## Density, mean nearest-neighbour distance and formation energy across crystals of space group Im-3m

The table lists the density, mean nearest-neighbour distance and formation energy of 15 crystals of space group Im-3m, calculated with PET-OMat-S in UPET.

```
crystal,density (g/cm³),mean nearest-neighbour distance (Å),formation energy (eV/atom)
Ca4LiB3N6,2.594,1.75,-1.213
Sc4Al3Ru,4.070,2.88,-0.505
AgS3,4.853,2.59,0.331
Li3GdAg4,6.457,2.94,-0.142
AgSe3,6.666,2.78,0.049
AgTe3,7.071,3.07,-0.002
Ti4Co7Ge6,7.688,2.47,-0.501
ScZn3Ag4,8.018,2.83,-0.037
ScCd3Ag4,8.511,2.95,-0.067
InMo7,10.020,2.77,0.223
Hf4Co7Ge6,10.763,2.51,-0.575
Tl4Pt,10.964,2.92,0.098
Hg4Pt,12.791,2.76,-0.069
PtRu7,12.927,2.66,0.588
Ta5W3,17.422,2.82,-0.060
```

Comparing formation energy with mean nearest-neighbour distance across the table reveals no clear trend. The largest mean nearest-neighbour distance in the table belongs to AgTe3 (3.07 Å). The smallest belongs to Ca4LiB3N6 (1.75 Å). The mean nearest-neighbour distance increases monotonically along the series AgS3 2.59 Å, AgSe3 2.78 Å, AgTe3 3.07 Å, in which only one element changes down its group.